### Table of mean nearest-neighbour distance, net spin moment per atom and work function for films with (110) faces

The table lists the mean nearest-neighbour distance, net spin moment per atom and work function of 9 films with (110) faces, calculated with PBE in SIESTA.

```
crystal	crystal structure	film	mean nearest-neighbour distance (Å)	net moment per atom (μB)	work function (eV)
CrAu4(110)	I4/m	13.8 Å	2.84	0.832	4.57
MnSb3P(110)	–	8 Å, P at the surface	2.52	0.710	4.71
MnNiSb(110)	half-Heusler	6.3 Å	2.51	1.339	4.27
Mn2Fe3Ni5(110)	–	9 Å, Mn at the surface	2.49	1.950	3.91
AlFe(110)	CsCl type	10.1 Å	2.48	0.708	4.30
AlCo2Ru(110)	–	8 Å, Ru at the surface	2.45	0.733	5.04
Hf2FeCoSi2(110)	–	8 Å, Fe at the surface	2.40	0.164	3.43
Fe2CoNi(110)	P4/mmm	4.1 Å	2.37	2.069	4.42
Co(110)	fcc	7.5 Å	2.37	1.719	3.89
```

The largest net spin moment per atom belongs to Fe2CoNi(110) and the smallest net spin moment per atom to Hf2FeCoSi2(110). No systematic dependence of the net spin moment per atom on the mean nearest-neighbour distance is apparent. Crystals that contain nickel, 3 in total, average 1.786 μB in net spin moment per atom. The remaining crystals average 0.811 μB.